Shear modulus, minimum direct gap, Poisson's ratio and Debye temperature for a set of crystals that contain iridium

In the table below are the shear modulus, minimum direct gap, Poisson's ratio and Debye temperature of 6 crystals that contain iridium. These values were not taken from elsewhere but calculated by us with PBEsol in the unnamed plane-wave code.

```
crystal      structure  shear modulus (GPa)  minimum direct gap (eV)  Poisson's ratio  elastic Debye temperature (K)
HfMnIrGe         F-43m                 78.0                      0.1            0.344                          320.4
IrAs3             Im-3                 90.2                      0.2            0.241                          389.6
IrSb3             Im-3                 64.2                      0.2            0.255                          297.6
ZrMnIrGe         F-43m                 77.2                      0.4            0.341                          351.6
IrSnSe          P2_1/c                 76.9                      0.9            0.260                          325.6
TaIrGe    half-Heusler                 81.5                      1.6            0.332                          309.7
```

The largest minimum direct gap in the table belongs to TaIrGe (1.6 eV), and the smallest to HfMnIrGe (0.1 eV). Within this set, the Debye temperature does not follow the minimum direct gap in any recognisable way.